Computed formation energy and mean nearest-neighbour distance of crystals of space group Immm that contain cobalt

We calculated formation energy and mean nearest-neighbour distance for 6 crystals of space group Immm that contain cobalt. The method was MACE-MPA-0 and the program was MACE 0.3.16. The results are collected in the table below. One column needs no calculation at all. The mean atomic mass comes straight from the chemical formula.

```json
[
  {"crystal": "AlCo3", "formation energy (eV/atom)": -0.1898, "mean nearest-neighbour distance (Å)": 2.45, "mean atomic mass (u)": 50.95},
  {"crystal": "CoPt2Si6", "formation energy (eV/atom)": -0.4364, "mean nearest-neighbour distance (Å)": 2.38, "mean atomic mass (u)": 68.62},
  {"crystal": "CoPd2Si6", "formation energy (eV/atom)": -0.2779, "mean nearest-neighbour distance (Å)": 2.37, "mean atomic mass (u)": 48.92},
  {"crystal": "CoRu2Si6", "formation energy (eV/atom)": -0.3998, "mean nearest-neighbour distance (Å)": 2.34, "mean atomic mass (u)": 47.73},
  {"crystal": "CoNi2Si6", "formation energy (eV/atom)": -0.4220, "mean nearest-neighbour distance (Å)": 2.33, "mean atomic mass (u)": 38.31},
  {"crystal": "CoW2B2", "formation energy (eV/atom)": -0.4782, "mean nearest-neighbour distance (Å)": 2.10, "mean atomic mass (u)": 89.65}
]
```

Of all the crystals here, AlCo3 has the highest formation energy, with −0.1898 eV/atom. The lowest formation energy is found for CoW2B2, with −0.4782 eV/atom. The mean nearest-neighbour distance and the formation energy tend to move together. A crystal with a larger mean nearest-neighbour distance usually has a higher formation energy as well.

Not every pair fits. Compare CoPt2Si6 (mean nearest-neighbour distance 2.38 Å, formation energy −0.4364 eV/atom) with CoRu2Si6 (mean nearest-neighbour distance 2.34 Å, formation energy −0.3998 eV/atom). The mean nearest-neighbour distance is larger for CoPt2Si6, and yet the formation energy is lower. Although CoPt2Si6 and CoPd2Si6 agree closely in mean nearest-neighbour distance (2.38 Å against 2.37 Å), they differ clearly in formation energy. The values are −0.4364 eV/atom and −0.2779 eV/atom.